Crystals of space group Cc: band gaps

VASP 6.6.1 calculations at the LAK level gave the band gaps of 10 crystals of space group Cc shown in the table. The crystal structures had been relaxed with PBE before these calculations. Unlike the other columns, the mean atomic mass is not calculated but taken from the formula.

```
crystal  band gap (eV)  mean atomic mass (u)
SiO2               5.8                  20.0
Si2CSO             3.3                  23.2
SiGeCSO            2.9                  32.2
MgZn3O4            2.0                  35.6
Al3AsP2            2.3                  36.3
Ge2CSO             2.0                  41.1
Ga3P2N             1.7                  47.5
AlCuSeS            2.1                  50.4
Ga3AsP2            2.1                  57.7
Ga2Se3             1.7                  75.3
```

The 3 crystals that contain silicon have a mean band gap of 4.0 eV. For the others, the mean is 2.0 eV. The band gap and the mean atomic mass tend to change in opposite directions: crystals with a larger band gap mostly have a lower mean atomic mass. This does not hold for AlCuSeS and MgZn3O4: AlCuSeS has the larger band gap of the two, 2.1 eV compared with 2.0 eV, while its mean atomic mass of 50.4 u is higher than the 35.6 u of MgZn3O4.

Calculations of this kind do not show whether all of these crystals can be made. Some of them exist only on paper.